### A computational survey of distance to the site's neighbours and change in volume per atom in point defects in crystals that contain silicon

The table gives the distance to the site's neighbours and change in volume per atom of 8 point defects in crystals that contain silicon, all of which I computed at the PET-OMat-S level using UPET.

| crystal | crystal structure | defect | mean distance to neighbours (Å) | change in volume (%) |
|---|---|---|---|---|
| Co4SiGe3 | R3 | 12.5% Zn, +1% biaxial strain in the (0001) plane | 2.67 | 2.3 |
| RuSi | P2_13 | 6.25% Fe | 2.67 | −1.0 |
| LaRu3Si2 | P6/mmm | 8.33% Sb | 2.65 | 1.3 |
| Si3Ge10Sn3 | Imm2 | Al-doped, cell of 32 atoms | 2.51 | −1.3 |
| Co4NiSi10 | C2/m | 25% Pt | 2.49 | 5.3 |
| Si4Ge3 | Cm | 12.5% P | 2.40 | −0.3 |
| SiC | R3m | 14.3% B | 2.01 | 2.9 |
| Si3C | P3m1 | 16.7% N | 1.98 | 1.1 |

The distance to the site's neighbours does not follow the change in volume per atom in any clear way here.